### Effective hole mass, effective electron mass and volume per atom for a set of crystals that contain germanium

The table below lists the effective hole mass, effective electron mass and volume per atom of 6 crystals that contain germanium. All values were calculated with r2SCAN in GPAW.

\begin{tabular}{lrrrr}
\hline
crystal & structure & hole mass (mₑ) & electron mass (mₑ) & volume per atom (Å³) \\
\hline
Si4GeSn & P3m1 & 0.170 & 0.284 & 22.84 \\
Ga4Ge2SeS & I-4 & 0.213 & 0.068 & 22.99 \\
GeO2 & P4\_12\_12 & 2.604 & 0.445 & 14.63 \\
GeC & zinc blende & 0.325 & 0.314 & 11.96 \\
Be2SiGeP4 & I-4 & 0.285 & 0.330 & 17.16 \\
GeSnO4 & Pnc2 & 2.114 & 0.211 & 10.46 \\
\hline
\end{tabular}

- The volume per atom ranges from 10.46 Å³ for GeSnO4 to 22.99 Å³ for Ga4Ge2SeS.
- The table shows a tendency for the effective hole mass to decrease as the volume per atom increases.
- The tendency does not hold for Ga4Ge2SeS and Si4GeSn. Of the two, Ga4Ge2SeS has the larger volume per atom, at 22.99 Å³ compared with 22.84 Å³. Its effective hole mass, however, is larger: 0.213 mₑ compared with 0.170 mₑ.